### Films that contain arsenic: minimum direct gap, ionisation energy and electron affinity

Here we have 14 films that contain arsenic, and for each one the minimum direct gap, ionisation energy and electron affinity were calculated with r2SCAN, using VASP 6.6.1.

| crystal | crystal structure | film | minimum direct gap (eV) | ionisation energy (eV) | electron affinity (eV) |
|---|---|---|---|---|---|
| CsAsF6(11-20) | R-3 | 3.7 Å | 6.8 | 9.50 | 2.728 |
| AlAs(110) | zinc blende | 4.0 Å | 2.6 | 5.95 | 3.618 |
| Ga2InSbAs2(100) | Imm2 | 4.2 Å | 1.7 | 5.24 | 3.696 |
| Si3As3N(0001) | P6_3/m | 9.6 Å | 1.5 | 5.44 | 4.093 |
| Ga6SbAs5(10-10) | P31m | 6.1 Å | 1.4 | 5.41 | 4.460 |
| GaInAs2(11-20) | P3m1 | 10.4 Å | 1.3 | 5.25 | 3.982 |
| In5As4P(11-20) | R3m | 6.4 Å | 1.1 | 5.19 | 4.415 |
| AlGaIn4As6(010) | Cm | 6.3 Å | 1.0 | 5.08 | 4.321 |
| SbAs(11-20) | R3m | 6.1 Å | 1.0 | 5.07 | 4.528 |
| InAs(110) | zinc blende | 17.2 Å | 0.7 | 5.08 | 4.364 |
| Cs4CdAsP(11-20) | R3m | 9.3 Å | 0.7 | 2.47 | 1.848 |
| Ga3InSb2As2(11-20) | P3m1 | 6.4 Å | 0.7 | 5.17 | 4.523 |
| Ga4Sb3As(010) | Cm | 6.4 Å | 0.6 | 4.91 | 4.626 |
| Ga4BSb2As3(11-20) | R3m | 6.0 Å | 0.3 | 5.08 | 4.842 |

If you run down the column, CsAsF6(11-20) has the highest ionisation energy at 9.50 eV, and Cs4CdAsP(11-20) has the lowest at 2.47 eV. The ionisation energy and the minimum direct gap go the same way on the whole, in that the higher the one, the larger the other, as a rule rather than without fail. The tendency does not hold for every pair. Ga4BSb2As3(11-20) has the higher ionisation energy (5.08 eV against 2.47 eV for Cs4CdAsP(11-20)), yet its minimum direct gap of 0.3 eV is smaller than that of Cs4CdAsP(11-20), at 0.7 eV.